## Formation energy, volume per atom and bulk modulus across crystals of space group P-6m2

For 6 crystals of space group P-6m2, we calculated the formation energy, volume per atom and bulk modulus with PBEsol in GPAW, and the results are gathered in the table below.

| crystal | formation energy (eV/atom) | volume per atom (Å³) | bulk modulus (GPa) |
|---|---|---|---|
| CsRbZn2Br6 | -1.37 | 30.1 | 16 |
| CsSn2AsBr2 | -0.77 | 32.3 | 31 |
| Al2CuPt | -0.43 | 14.3 | 146 |
| Al2CuIr | -0.35 | 13.8 | 161 |
| Li7Mg | -0.02 | 20.2 | 16 |
| NiRu2Mo | 0.12 | 13.2 | 284 |

The highest formation energy in the table belongs to NiRu2Mo (0.12 eV/atom). The lowest formation energy belongs to CsRbZn2Br6 (-1.37 eV/atom). Crystals with a higher formation energy mostly have a smaller volume per atom, although this is a tendency rather than a strict rule. Compare CsSn2AsBr2 with CsRbZn2Br6. Although the formation energy of CsSn2AsBr2 (-0.77 eV/atom) is higher than that of CsRbZn2Br6 (-1.37 eV/atom), the volume per atom of CsSn2AsBr2 (32.3 Å³) is larger than that of CsRbZn2Br6 (30.1 Å³).